## Mean nearest-neighbour distance, maximum zone-centre phonon frequency without LO shift and Poisson's ratio of crystals that contain cobalt

We ran PET-OMat-S calculations in UPET 0.3.1 for 8 crystals that contain cobalt. The table shows the resulting mean nearest-neighbour distance, maximum zone-centre phonon frequency without LO shift and Poisson's ratio.

```
crystal       structure  mean nearest-neighbour distance (Å)  max. phonon at Γ, no LO shift (cm⁻¹)  Poisson's ratio
TiTaCoRu           P4mm                                2.642                                281.73            0.335
CoPdSiGe           P4mm                                2.399                                345.05            0.355
CaZrCo10         P6/mmm                                2.476                                321.73            0.390
CoPt2RuSi4           Pm                                2.386                                458.97            0.303
Mn3Co2Ni4Pt3       P2/m                                2.592                                258.57            0.307
LaGa2Co            Cmcm                                2.623                                218.20            0.385
CoMoGe2            P2_1                                2.431                                294.31            0.312
CoNi6PtSi8           Pm                                2.298                                432.05            0.325
```

The maximum zone-centre phonon frequency without LO shift spans from 218.20 cm⁻¹ for LaGa2Co to 458.97 cm⁻¹ for CoPt2RuSi4. Crystals with a higher maximum zone-centre phonon frequency without LO shift tend to have a smaller mean nearest-neighbour distance. Compare TiTaCoRu (maximum zone-centre phonon frequency without LO shift 281.73 cm⁻¹, mean nearest-neighbour distance 2.642 Å) with Mn3Co2Ni4Pt3 (maximum zone-centre phonon frequency without LO shift 258.57 cm⁻¹, mean nearest-neighbour distance 2.592 Å). TiTaCoRu has the higher maximum zone-centre phonon frequency without LO shift, yet the larger mean nearest-neighbour distance. Of the crystals listed, 3 contain silicon. Their maximum zone-centre phonon frequency without LO shift averages 412.02 cm⁻¹, against 274.91 cm⁻¹ for the others.

Keep in mind that some of these crystals exist only on paper. Calculations like these cannot tell whether all of them can be made.